The table lists the lattice parameter a and density of 12 crystals of space group P6_3/mmc that contain carbon, calculated with SevenNet-l3i5 in SevenNet 0.13.0. Unlike the other columns, the mean atomic mass comes directly from the formula, not from the calculations.

```
crystal	mean atomic mass (u)	a (Å)	density (g/cm³)
LiBC	10	2.7491	2.149
Ti2AlC	34	3.0662	3.998
Ti3AlC2	32	3.0812	4.207
Ti3SiC2	33	3.0735	4.477
V2AlC	35	2.9107	4.849
Ti2GaC	44	3.0785	5.349
Ti2InC	56	3.1479	6.061
V2GeC	47	3.0136	6.477
Hf3Al3C5	61	3.3274	8.508
Hf2InC	121	3.3307	11.215
Ta3AlC2	99	3.1050	12.237
Ta3SiC2	99	3.1915	12.642
```

Hf2InC has the largest lattice parameter a in the table at 3.3307 Å, while LiBC has the smallest at 2.7491 Å. A larger lattice parameter a mostly goes with a higher mean atomic mass. The trend does not hold for Ti3AlC2 and V2GeC. Although the lattice parameter a of Ti3AlC2 is larger (3.0812 Å versus 3.0136 Å), its mean atomic mass, 32 u, is lower than that of V2GeC, 47 u.